Calculations with r2SCAN in VASP supply the density of states near the Fermi level and defect formation energy of the 10 point defects in crystals that contain silver shown below.

```
crystal     crystal structure                                      defect  DOS within 0.4 eV of the Fermi level (states/eV per atom)  defect formation energy (eV)
SrAg2Si2               I4/mmm         Ag-on-Si antisite, cell of 25 atoms                                                       0.31                          0.69
AgInTe2                  R-3m         Te-on-In antisite, cell of 28 atoms                                                       0.39                          0.92
TiZn3AgP4               P-43m                Ti vacancy, cell of 35 atoms                                                       0.50                          5.08
AlAgRhRu                F-43m         Al-on-Ru antisite, cell of 32 atoms                                                       0.89                         -1.55
AgAu7                   Fm-3m                Ag vacancy, cell of 31 atoms                                                       0.27                          0.61
Al3CuAg                  P3m1         Cu-on-Ag antisite, cell of 30 atoms                                                       0.26                         -0.59
Cu3Ag3Sn2                  Pm  Ag vacancy (site 2 of 3), cell of 31 atoms                                                       0.27                          0.17
Ag2Te                  P2_1/c           Cu interstitial, cell of 25 atoms                                                       0.12                          1.00
Ti2Ag2SiGe             Pmn2_1  Ti vacancy (7-fold site), cell of 23 atoms                                                       0.63                          1.74
NaAg2             cubic Laves                Ag vacancy, cell of 23 atoms                                                       0.27                          0.78
```

At the upper end of the range in defect formation energy stands the Ti vacancy in TiZn3AgP4, with 5.08 eV. At the lower end stands the Al-on-Ru antisite in AlAgRhRu, with -1.55 eV. The defect formation energy and the density of states near the Fermi level do not appear to be related in any systematic way here.